**Elastic constant C12 and shear modulus in a set of crystals that contain niobium**

We calculated the elastic constant C12 and shear modulus of 11 crystals that contain niobium with PET-MAD-S 1.6, using UPET 0.3.1. The table shows the results.

| crystal | structure | C12 (GPa) | shear modulus (GPa) |
|---|---|---|---|
| NbAgRu2 | Heusler | 190.07 | 60 |
| NbW2CN2 | P-6m2 | 177.17 | 169 |
| Nb3Mo3C2N4 | P-3m1 | 165.87 | 160 |
| ZrTi2Nb2N5 | R3m | 124.88 | 102 |
| Ta2Nb3C5 | P-6m2 | 123.11 | 79 |
| TiTa2NbC4 | R3m | 119.91 | 156 |
| NbMo3 | R-3m | 107.72 | 83 |
| Nb3Mo | Fm-3m | 99.15 | 30 |
| Nb2Mo3 | I4/mmm | 93.76 | 65 |
| K6NbPSe8 | R3 | 17.68 | 5 |
| Zr3NbB8 | P6/mmm | 14.53 | 190 |

Comparing the shear modulus with the elastic constant C12 across the table reveals no clear pattern. The 3 crystals that contain nitrogen have a mean elastic constant C12 of 155.97 GPa, while the others have one of 95.74 GPa.